**A table of defect formation energy and maximum shift of a host atom for oxygen interstitials in crystals that contain oxygen**

The table below lists the defect formation energy and maximum shift of a host atom of 13 oxygen interstitials in crystals that contain oxygen, all calculated with MACE-MPA-0 in MACE 0.3.16.

```
crystal    crystal structure                            defect  defect formation energy (eV)  max. shift of a host atom (Å)
ZrO2                  P2_1/c  O interstitial, cell of 25 atoms                           6.8                          0.619
Si3GeO8                 Cmmm  O interstitial, cell of 25 atoms                           4.6                          0.693
ZnGa2O4               spinel  O interstitial, cell of 29 atoms                           2.2                          0.692
ZrHf3O8                 Pmm2  O interstitial, cell of 25 atoms                           2.1                          0.561
Zr2HfTiO8              P-42m  O interstitial, cell of 25 atoms                           2.1                          0.579
Zr3HfO8                I-42m  O interstitial, cell of 25 atoms                           2.0                          0.858
BaSnO3      cubic perovskite  O interstitial, cell of 41 atoms                           1.8                          0.628
Sc2O3                   R-3c  O interstitial, cell of 41 atoms                           1.2                          0.743
ScInO3              P6_3/mmc  O interstitial, cell of 31 atoms                           1.1                          0.693
Ag3AsO4                P-43n  O interstitial, cell of 33 atoms                           0.9                          0.340
ScZnInO4                 R3m  O interstitial, cell of 29 atoms                           0.8                          0.812
Ca6HfO8                Fm-3m  O interstitial, cell of 31 atoms                           0.8                          1.225
ScNbO4                Cmc2_1  O interstitial, cell of 25 atoms                           0.5                          0.388
```

The largest maximum shift of a host atom belongs to the O interstitial in Ca6HfO8, at 1.225 Å. At the other end sits the O interstitial in Ag3AsO4, whose maximum shift of a host atom of 0.340 Å is the smallest in the table. It is worth checking whether maximum shift of a host atom and defect formation energy are related. For these crystals, no clear link can be seen. Look at the O interstitial in ZrO2 next to the O interstitial in BaSnO3. Both have about the same maximum shift of a host atom (0.619 Å against 0.628 Å), but the defect formation energy is 6.8 eV for the O interstitial in ZrO2 and 1.8 eV for the O interstitial in BaSnO3. A note on the defects: they are neutral, and their energies are for atoms exchanged with the pure elements.